# Computed lattice parameter a and minimum direct gap of selected crystals of space group P4mm

Calculations with MS0 in VASP were carried out for 6 crystals of space group P4mm, and the resulting lattice parameter a and minimum direct gap are collected below. The column of mean atomic mass is derived from the chemical formula alone.

| crystal | a (Å) | minimum direct gap (eV) | mean atomic mass (u) |
|---|---|---|---|
| LiNbO3 | 3.89 | 3.09 | 30 |
| RbNbO3 | 3.82 | 3.05 | 45 |
| NaNbO3 | 3.90 | 3.04 | 33 |
| CaTaNO2 | 3.83 | 2.77 | 53 |
| BaTaNO2 | 4.04 | 2.11 | 73 |
| SrTaNO2 | 3.96 | 2.02 | 63 |

A larger minimum direct gap mostly goes with a lower mean atomic mass. One departure from this is found for RbNbO3 compared with NaNbO3. The minimum direct gap is larger for RbNbO3 (3.05 eV against 3.04 eV), but the mean atomic mass is higher (45 u against 33 u). Steps down the group do not change the minimum direct gap monotonically, as the series CaTaNO2 2.77 eV, SrTaNO2 2.02 eV, BaTaNO2 2.11 eV shows. Of the crystals listed, LiNbO3 has the largest minimum direct gap, at 3.09 eV, and SrTaNO2 the smallest, at 2.02 eV. It should be kept in mind that some of these crystals are known only from calculations. Whether all of them can be made is not shown here.